The shear modulus, minimum optical phonon frequency, transverse speed of sound and Fermi velocity of crystals that contain aluminium

The 10 crystals that contain aluminium in the following table are characterised by their shear modulus, minimum optical phonon frequency, transverse speed of sound and Fermi velocity, each value being the result of a calculation with PBEsol in VASP 6.6.1.

```
crystal                shear modulus (GPa)  min. optical phonon at Γ (cm⁻¹)  transverse speed of sound (km/s)  mean Fermi velocity (×10⁵ m/s)
AlWMo (I4mm)                          98.7                           166.93                               3.0                           3.547
ScTaAlGa (Pmm2)                       66.3                            98.20                               2.9                           3.901
TiAlC2 (P4/mmm)                      114.6                           213.09                               5.2                           4.282
ZrAl2 (P6/mmm)                        71.3                           141.84                               4.0                           6.239
AlCuAgPt (Pmmm)                       50.5                            88.40                               2.1                           7.050
Al2CuPt (P2/m)                        61.1                           106.25                               2.6                           7.379
AlCuGe (half-Heusler)                 11.4                           120.67                               1.4                           7.543
AlGaNiPd (P4mm)                       52.9                           106.19                               2.5                           7.981
AlInSbAs (Pmm2)                       27.2                            53.65                               2.4                           9.337
Al2SbAs (Pmm2)                        33.3                            60.59                               2.9                          10.412
```

The shear moduli range from 11.4 GPa for AlCuGe up to 114.6 GPa for TiAlC2. The shear modulus and the transverse speed of sound tend to go together: where the shear modulus is higher, the transverse speed of sound is mostly higher as well. Compare AlGaNiPd and Al2SbAs. Although the shear modulus of AlGaNiPd is higher (52.9 GPa against 33.3 GPa), its transverse speed of sound (2.5 km/s) is lower than the 2.9 km/s of Al2SbAs.